## Mean nearest-neighbour distance, bulk modulus and Young's modulus for a set of crystals of three elements

The table lists the mean nearest-neighbour distance, bulk modulus and Young's modulus of 7 crystals of three elements. All values were calculated with PET-MAD-S 1.6 in UPET 0.3.1.

\begin{tabular}{lrrr}
\hline
crystal & mean nearest-neighbour distance (Å) & bulk modulus (GPa) & Young's modulus (GPa) \\
\hline
Sc2AlN3 (Immm) & 2.1142 & 211.28 & 399.6 \\
TaNb3N4 (Cmmm) & 2.1907 & 250.50 & 213.7 \\
Al2CuAg (P3m1) & 2.6431 & 98.19 & 102.5 \\
HgCdSe2 (R3m) & 2.6644 & 47.16 & 37.9 \\
Nb5VSn2 (P-4m2) & 2.6949 & 138.08 & 140.4 \\
SrSnSe2 (Fd-3m) & 3.0706 & 47.61 & 72.5 \\
SnPb6Se7 (R-3m) & 3.0779 & 47.30 & 58.1 \\
\hline
\end{tabular}

The Young's modulus ranges from 37.9 GPa for HgCdSe2 to 399.6 GPa for Sc2AlN3. The table shows a link between the two properties. A higher bulk modulus mostly comes with a higher Young's modulus. TaNb3N4 does not fit the pattern when set beside Sc2AlN3. Its bulk modulus is higher (250.50 GPa against 211.28 GPa). Its Young's modulus is lower (213.7 GPa against 399.6 GPa). If only the 3 crystals that contain selenium are counted, the mean Young's modulus is 56.2 GPa. The other crystals give a mean of 214.1 GPa.